Crystals of space group P-3m1 that contain molybdenum and their calculated lattice parameter a and density

The table below lists the lattice parameter a and density of 6 crystals of space group P-3m1 that contain molybdenum, as calculated with EAM in LAMMPS. The column of mean atomic masses is derived from the formulas and not from the calculations.

```json
[
  {"crystal": "Au5Mo", "a (Å)": 4.62, "mean atomic mass (u)": 180.13, "density (g/cm³)": 17.31},
  {"crystal": "W2Mo", "a (Å)": 4.48, "mean atomic mass (u)": 154.54, "density (g/cm³)": 16.16},
  {"crystal": "WMo2", "a (Å)": 4.47, "mean atomic mass (u)": 125.25, "density (g/cm³)": 13.16},
  {"crystal": "AuMo2", "a (Å)": 4.54, "mean atomic mass (u)": 129.62, "density (g/cm³)": 13.06},
  {"crystal": "TaMo2", "a (Å)": 4.52, "mean atomic mass (u)": 124.28, "density (g/cm³)": 12.67},
  {"crystal": "FeMo2", "a (Å)": 4.33, "mean atomic mass (u)": 82.58, "density (g/cm³)": 9.53}
]
```

On the whole, crystals with a larger lattice parameter a also have a higher mean atomic mass. Consider, as a counterexample, AuMo2 and W2Mo. The lattice parameter a is 4.54 Å for AuMo2 and 4.48 Å for W2Mo, whereas the mean atomic mass is 129.62 u and 154.54 u, so the mean atomic mass of AuMo2 is lower despite its larger lattice parameter a. The lattice parameter a ranges from 4.33 Å for FeMo2 to 4.62 Å for Au5Mo.